We ran PBEsol calculations in GPAW on 12 point defects in crystals that contain iron, and the table shows the resulting density of states near the Fermi level and defect formation energy.

```
crystal	crystal structure	defect	DOS within 0.4 eV of the Fermi level (states/eV per atom)	defect formation energy (eV)
GaFe2Co3	P4/mmm	Ga-on-Fe antisite, cell of 24 atoms	0.56	-0.57
MnFe	CsCl type	Fe vacancy, cell of 31 atoms	1.40	2.18
FePt	P4/mmm	H interstitial, cell of 33 atoms	1.04	0.31
TiFe	CsCl type	Ti vacancy, cell of 31 atoms	0.51	4.10
TaFe2	cubic Laves	Fe-on-Ta antisite, cell of 24 atoms	1.23	0.17
Fe7Ru	Im-3m	Ru vacancy, cell of 31 atoms	1.02	1.80
CaTaFe4	F-43m	Ca vacancy, cell of 23 atoms	0.90	1.22
Hf6Ga2Fe	P-62m	Ga vacancy, cell of 26 atoms	1.06	3.19
Fe3Co3O8	R-3m	Fe-on-Co antisite (6-fold site), cell of 28 atoms	0.75	-0.18
FeNiB2	P2_1/m	Fe vacancy, cell of 31 atoms	0.46	2.22
FeSiAs	half-Heusler	Si vacancy, cell of 23 atoms	0.81	1.30
Fe3CoB4	Amm2	B vacancy (site 1 of 3), cell of 23 atoms	0.72	1.40
```

In this table the defect formation energy and the density of states near the Fermi level show no clear relation to each other. The Fe vacancy in MnFe and the Fe vacancy in FeNiB2 have nearly the same defect formation energy, 2.18 eV and 2.22 eV, yet their density of states near the Fermi level differs clearly, at 1.40 states/eV per atom and 0.46 states/eV per atom. The 3 crystals that contain cobalt have a mean density of states near the Fermi level of 0.68 states/eV per atom, while the others average 0.94 states/eV per atom. We consider only neutral defects, with energies taken for atoms exchanged with the pure elements.